For 8 point defects in crystals that contain aluminium, change in volume per atom, density of states near the Fermi level and distance to the site's neighbours were computed. The method was r2SCAN, and the program was GPAW 26.7.0. The table shows the results.

```
crystal      crystal structure                      defect  change in volume (%)  DOS within 0.4 eV of the Fermi level (states/eV per atom)  mean distance to neighbours (Å)
NbAl10W                   P312                      10% Cd                  4.07                                                       0.43                           2.8771
Al4CoNiRu2                Cmmm                      25% Ir                  0.13                                                       0.39                           2.7190
Al2NiPt                 Pmn2_1                      25% Ga                  4.03                                                       0.32                           2.7406
Li8AlGa3Rh4              P-43m  Cd-doped, cell of 32 atoms                  1.98                                                       0.31                           2.6918
AlInAs2                  P-3m1                      25% Sn                  7.57                                                       0.29                           3.1118
ZrAl3                   I4/mmm                       25% Y                  3.03                                                       0.27                           2.9563
AlIn2Sb2As                P3m1   S-doped, cell of 24 atoms                 −1.67                                                       0.13                           2.6174
Al3In3P2N4                P3m1                    16.7% Ge                  1.38                                                       0.10                           2.1060
```

Crystals with a larger change in volume per atom mostly have a larger distance to the site's neighbours as well. NbAl10W with 10% Cd and ZrAl3 with 25% Y break the trend. The change in volume per atom is larger for NbAl10W with 10% Cd (4.07 %) than for ZrAl3 with 25% Y (3.03 %). The distance to the site's neighbours is smaller for NbAl10W with 10% Cd (2.8771 Å) than for ZrAl3 with 25% Y (2.9563 Å). The change in volume per atom is largest for AlInAs2 with 25% Sn (7.57 %) and smallest for S-doped AlIn2Sb2As (−1.67 %).